This page collects calculated outward shift of the neighbours, maximum shift of a host atom and density of states near the Fermi level for 12 molybdenum vacancies in crystals that contain nitrogen. The calculations were carried out in VASP at the r2SCAN level.

\begin{tabular}{lrrrrr}
\hline
crystal & crystal structure & defect & mean outward shift of neighbours (Å) & max. shift of a host atom (Å) & DOS within 0.4 eV of the Fermi level (states/eV per atom) \\
\hline
TaWMoN3 & R3 & Mo vacancy, cell of 23 atoms & 0.06 & 0.09 & 0.251 \\
HfMoN2 & P-6 & Mo vacancy (3-fold site), cell of 35 atoms & 0.05 & 0.07 & 0.268 \\
TaMoN2 & P-3m1 & Mo vacancy, cell of 35 atoms & 0.07 & 0.19 & 0.317 \\
MoN & P6\_3/mmc & Mo vacancy (site 1 of 2), cell of 31 atoms & 0.05 & 0.19 & 0.357 \\
WMo3N4 & P-6m2 & Mo vacancy (site 2 of 2), cell of 31 atoms & 0.00 & 0.10 & 0.370 \\
TaWMo2N4 & P2/m & Mo vacancy (site 1 of 2), cell of 31 atoms & 0.00 & 0.11 & 0.372 \\
WMo7N8 & Cm & Mo vacancy (site 5 of 5), cell of 31 atoms & 0.00 & 0.14 & 0.373 \\
ZrMoN2 & P-6m2 & Mo vacancy, cell of 31 atoms & 0.22 & 0.39 & 0.407 \\
TiMo3CN3 & P3m1 & Mo vacancy (site 2 of 3), cell of 31 atoms & 0.08 & 0.29 & 0.425 \\
WMoN & I-4m2 & Mo vacancy, cell of 29 atoms & -0.04 & 0.19 & 0.474 \\
Ti2NbMoN4 & P-3m1 & Mo vacancy, cell of 31 atoms & 0.06 & 0.20 & 0.605 \\
RuMoN2 & P6\_3/mmc & Mo vacancy, cell of 31 atoms & 0.07 & 0.50 & 0.671 \\
\hline
\end{tabular}

For the Mo vacancy in RuMoN2, a maximum shift of a host atom of 0.50 Å is calculated, which is the largest in the table. The smallest maximum shift of a host atom is that of the Mo vacancy in HfMoN2, 0.07 Å. When the crystals are compared by maximum shift of a host atom, those with the larger values are mostly found to have a higher density of states near the Fermi level too. This does not hold for every pair. The Mo vacancy in TaMoN2 has a larger maximum shift of a host atom than the Mo vacancy in TaWMo2N4 (0.19 Å against 0.11 Å), but a lower density of states near the Fermi level (0.317 states/eV per atom against 0.372 states/eV per atom). Among the listed crystals, 5 contain tungsten. Their mean maximum shift of a host atom is 0.13 Å, against 0.26 Å for the others.